The numbers in this table are calculated, not measured: electron affinity, ionisation energy, minimum direct gap and surface energy for 14 films with (010) faces, from r2SCAN runs in VASP 6.6.1.

| crystal | crystal structure | film | electron affinity (eV) | ionisation energy (eV) | minimum direct gap (eV) | surface energy (J/m²) |
|---|---|---|---|---|---|---|
| Al2SiGeO7(010) | Cm | 3.9 Å | 4.16 | 5.97 | 1.81 | 2.39 |
| TiO2(010) | Pbcn | 5.6 Å | 4.58 | 7.68 | 3.17 | 1.09 |
| CaC2(010) | C2/c | 4.1 Å | 2.33 | 6.15 | 3.91 | 0.86 |
| CaH2(010) | Pnma | 5.4 Å | 0.85 | 4.74 | 3.96 | 0.75 |
| GaIn3P4(010) | Cm | 8.2 Å | 3.87 | 5.49 | 1.76 | 0.71 |
| AlIn2SbP2(010) | Imm2 | 8.6 Å | 3.96 | 4.81 | 0.99 | 0.67 |
| AlGaIn4As6(010) | Cm | 6.3 Å | 4.32 | 5.08 | 0.99 | 0.66 |
| Al2InSb3(010) | Imm2 | 13.5 Å | 4.07 | 4.95 | 1.50 | 0.64 |
| Cu2GeSe3(010) | Cc | 17.9 Å | 4.66 | 4.91 | 0.25 | 0.42 |
| CaCl2(010) | Pnnm | 16.0 Å | 2.27 | 8.14 | 5.96 | 0.32 |
| InBiS2(010) | P2_1/m | 11.1 Å | 4.61 | 5.28 | 0.84 | 0.29 |
| AgSbSe(010) | Pnma | 6.4 Å | 4.13 | 5.11 | 1.00 | 0.26 |
| KSeCN(010) | Pbcm | 10.0 Å | 1.58 | 5.83 | 4.27 | 0.20 |
| La3SiI5(010) | P-1 | 8.7 Å | 3.30 | 3.97 | 0.68 | 0.09 |

Of all crystals in the table, Cu2GeSe3(010) has the largest electron affinity (4.66 eV) and CaH2(010) the smallest electron affinity (0.85 eV). On the whole, crystals with a larger electron affinity have a smaller minimum direct gap, though not every pair follows this. TiO2(010) and La3SiI5(010) don't fit this. The electron affinity of TiO2(010) is larger (4.58 eV vs. 3.30 eV), but its minimum direct gap of 3.17 eV is larger than the 0.68 eV of La3SiI5(010).